Listed below are 13 crystals that contain cobalt with their degree of spin polarisation near the Fermi level, density of states near the Fermi level and maximum atomic spin moment, all calculated in GPAW with rSCAN. Relaxation of the crystal structures was done first, with PBEsol.

```
crystal             degree of spin polarisation (%)  DOS within 0.2 eV of the Fermi level (states/eV per atom)  max. spin moment of an atom (μB)
BeCo (CsCl type)                              63.80                                                       0.86                              0.51
Co3Mo (Cu3Au type)                             0.80                                                       0.52                              0.53
AlCo (R-3m)                                   63.77                                                       0.78                              1.11
Co3Se4 (C2/m)                                  3.02                                                       0.46                              1.16
FeCoB2 (Pmn2_1)                               57.62                                                       0.43                              1.72
CoAg (WC type)                                47.44                                                       0.49                              1.96
CoPd (R-3m)                                   74.11                                                       1.02                              2.11
Mn2Al3Co (P4/mmm)                             25.49                                                       0.33                              2.62
MnFe2Co (P4/mmm)                              63.24                                                       0.49                              2.76
MnGaCo2 (Heusler)                             21.96                                                       0.62                              2.88
Fe2CoPt (Pmmm)                                68.16                                                       0.86                              3.01
FeCoPt (P3m1)                                 65.15                                                       0.92                              3.03
FeCoNiPt (Pmmm)                               39.91                                                       0.49                              3.12
```

As a rule, the density of states near the Fermi level is higher where the degree of spin polarisation near the Fermi level is higher, with some exceptions. Compared with Co3Mo, FeCoB2 has the higher degree of spin polarisation near the Fermi level (57.62 % against 0.80 %) and still the lower density of states near the Fermi level (0.43 states/eV per atom against 0.52 states/eV per atom).

Likewise, CoAg does not follow the tendency relative to MnGaCo2. Its degree of spin polarisation near the Fermi level is higher (47.44 % against 21.96 %), and its density of states near the Fermi level is nevertheless lower (0.49 states/eV per atom against 0.62 states/eV per atom). At 1.02 states/eV per atom, the density of states near the Fermi level of CoPd is the highest in the table. That of Mn2Al3Co, at 0.33 states/eV per atom, is the lowest.